## Change in volume per atom, distance to the site's neighbours and substitution energy in a set of antimony-doped crystals

Below are the change in volume per atom, distance to the site's neighbours and substitution energy of 14 antimony-doped crystals. They were calculated with PET-OMat-S. The program was UPET.

| crystal | crystal structure | defect | change in volume (%) | mean distance to neighbours (Å) | substitution energy (eV) |
|---|---|---|---|---|---|
| MgF2 | P4_2/mnm | Sb-doped, −2.4% biaxial strain in the (001) plane, cell of 24 atoms | 5.646 | 2.302 | 7.6 |
| MgAl2O4 | spinel | Sb-doped, cell of 28 atoms | 5.297 | 2.182 | 7.5 |
| NbMoCN | R3m | Sb-doped, cell of 28 atoms | 2.380 | 2.267 | 4.0 |
| TaNbC2 | P-6m2 | Sb-doped, cell of 36 atoms | 1.274 | 2.482 | 3.9 |
| MgSe | zinc blende | Sb-doped, cell of 54 atoms | 1.194 | 2.802 | 3.6 |
| LiGaSe2 | Pna2_1 | Sb-doped, cell of 32 atoms | 1.895 | 2.755 | 2.3 |
| MgPbSeS | R3m | Sb-doped, cell of 28 atoms | 2.487 | 2.929 | 2.3 |
| Cu2AgPS4 | Pmn2_1 | Sb-doped, cell of 32 atoms | 2.593 | 2.567 | 1.7 |
| MoP2 | Cmc2_1 | Sb-doped, cell of 36 atoms | 1.902 | 2.431 | 1.5 |
| Si2Ge | Cm | Sb-doped, cell of 24 atoms | 2.079 | 2.596 | 0.9 |
| Si7Ge9 | P3m1 | Sb-doped, cell of 48 atoms | 1.063 | 2.626 | 0.7 |
| ZnCuS2 | P3m1 | Sb-doped, +2% biaxial strain in the (0001) plane, cell of 36 atoms | 0.928 | 2.476 | -0.3 |
| Ca3GeO | Imma | Sb-doped, cell of 30 atoms | 1.030 | 3.426 | -0.7 |
| SiPbC2 | P-4m2 | Sb-doped, cell of 32 atoms | -0.792 | 2.151 | -0.9 |

The largest distance to the site's neighbours belongs to Sb-doped Ca3GeO. The smallest distance to the site's neighbours belongs to Sb-doped SiPbC2. The distance to the site's neighbours does not follow the substitution energy in any clear way here.

The defect energies are for neutral defects. The atoms involved are exchanged with the pure elements.